**Density, formation energy and mean nearest-neighbour distance of crystals of space group P-3m1 from calculation**

All values of density, formation energy and mean nearest-neighbour distance in the table refer to 8 crystals of space group P-3m1 and were computed with VASP 6.6.1 at the PBE level.

| crystal | density (g/cm³) | formation energy (eV/atom) | mean nearest-neighbour distance (Å) |
|---|---|---|---|
| ZrRu2N3 | 8.305 | 0.095 | 2.10 |
| NaTi2O3 | 4.380 | -2.449 | 2.15 |
| Mg3As2 | 3.425 | -0.612 | 2.69 |
| CoRu | 10.645 | 0.109 | 2.51 |
| Ni2IrSi6 | 6.216 | -0.399 | 2.37 |
| HfTiIn2Si2 | 7.630 | 0.076 | 2.78 |
| K2PtC2 | 4.013 | -0.156 | 2.13 |
| Y2PTe2Se | 5.805 | -0.753 | 2.88 |

Of all entries, Y2PTe2Se shows the largest mean nearest-neighbour distance, 2.88 Å, and ZrRu2N3 the smallest, 2.10 Å. Within this table, the mean nearest-neighbour distance and the formation energy show no clear relation to each other. While the mean nearest-neighbour distance hardly differs between NaTi2O3 (2.15 Å) and K2PtC2 (2.13 Å), the formation energy does, being -2.449 eV/atom for the former and -0.156 eV/atom for the latter. PBE usually gives volumes slightly larger than measured ones, and hence densities that are slightly too low.